### Table of density, volume per atom and band gap for crystals of space group P4/mmm that contain lead

The table below lists 8 crystals of space group P4/mmm that contain lead with their density, volume per atom and band gap, all calculated with rSCAN in VASP 6.6.1.

| crystal | density (g/cm³) | volume per atom (Å³) | band gap (eV) |
|---|---|---|---|
| ZrTiPb2O6 | 8.156 | 13.223 | 2.0 |
| BaTi2PbO6 | 7.177 | 12.408 | 2.2 |
| CaTi2PbO6 | 6.198 | 11.762 | 2.3 |
| SrTi2PbO6 | 6.726 | 12.013 | 2.3 |
| CsPbBrCl2 | 4.297 | 37.945 | 2.1 |
| Al2SnPbO6 | 7.737 | 10.213 | 0.0 |
| AlPb | 7.809 | 24.900 | 0.0 |
| LaSnPb2 | 9.486 | 29.411 | 0.0 |

If we take only the 4 crystals that contain titanium, the mean band gap is 2.2 eV. For the rest it is 0.5 eV. Broadly speaking, the crystals whose band gap is larger are the ones whose density is lower. One exception is ZrTiPb2O6 compared with Al2SnPbO6: ZrTiPb2O6 has the larger band gap of the two (2.0 eV against 0.0 eV), yet its density is higher (8.156 g/cm³ against 7.737 g/cm³).